## On the mean nearest-neighbour distance, formation energy and density of crystals of space group P4_2/mmc

In this table you will find 9 crystals of space group P4_2/mmc. I computed their mean nearest-neighbour distance, formation energy and density with MACE-MPA-0, running MACE 0.3.16. The column with the mean atomic mass needs no calculation, since the formula already fixes it. Whether all of these crystals can actually be made is not something these calculations reveal, and some are known only on paper.

| crystal | mean nearest-neighbour distance (Å) | formation energy (eV/atom) | mean atomic mass (u) | density (g/cm³) |
|---|---|---|---|---|
| W3Mo | 2.5965 | 0.1295 | 161.87 | 16.60 |
| PtSe | 2.4667 | -0.2894 | 137.03 | 10.23 |
| BaZrNbPbO6 | 2.2420 | -2.7226 | 62.47 | 7.08 |
| PdO | 2.0548 | -0.5756 | 61.21 | 7.83 |
| BaSrHfNbO6 | 2.2357 | -3.1900 | 59.23 | 6.88 |
| BaSrZrHfO6 | 2.2656 | -3.4418 | 59.07 | 6.62 |
| BaSrScTaO6 | 2.1984 | -3.3400 | 54.69 | 6.48 |
| BaSrZrTiO6 | 2.1825 | -3.3079 | 46.00 | 5.52 |
| LiZn | 2.6770 | -0.1812 | 36.16 | 4.07 |

Of the crystals in the table, W3Mo has the highest density (16.60 g/cm³) and LiZn the lowest (4.07 g/cm³). On the whole, crystals with a higher density also have a higher mean atomic mass, though the rule is not strict. Compare PdO and BaZrNbPbO6. The density is 7.83 g/cm³ for PdO and 7.08 g/cm³ for BaZrNbPbO6, the mean atomic mass 61.21 u and 62.47 u. Here the crystal with the higher density has the lower mean atomic mass, contrary to the trend. Although the atoms of BaZrNbPbO6 are heavier, it is less dense than PdO. The reason is that they take up more room, 14.66 Å³ per atom against 12.98 Å³. Of the crystals in the table, 6 contain oxygen. Their mean density is 6.74 g/cm³, against 10.30 g/cm³ for the remaining ones.